**Crystals of the CsCl type that contain platinum: lattice parameter a and Young's modulus**

Below are the lattice parameter a and Young's modulus of 6 crystals of the CsCl type that contain platinum. None of these values is measured: each was calculated with PBEsol, using VASP 6.6.1.

| crystal | a (Å) | Young's modulus (GPa) |
|---|---|---|
| CePt | 3.51 | 38 |
| PtBi | 3.47 | 62 |
| PtSn | 3.33 | 15 |
| HfPt | 3.29 | 94 |
| ScPt | 3.26 | 122 |
| AuPt | 3.17 | 98 |

At the top of the range for Young's modulus is ScPt, with 122 GPa. At the bottom is PtSn, with 15 GPa. The Young's modulus and the lattice parameter a broadly move in opposite directions. A crystal with a higher Young's modulus will usually have a smaller lattice parameter a, though not always. The trend does not hold everywhere. Compare CePt and PtSn, with a Young's modulus of 38 GPa and 15 GPa respectively. Although CePt has the higher Young's modulus, its lattice parameter a of 3.51 Å is larger than the 3.33 Å found for PtSn.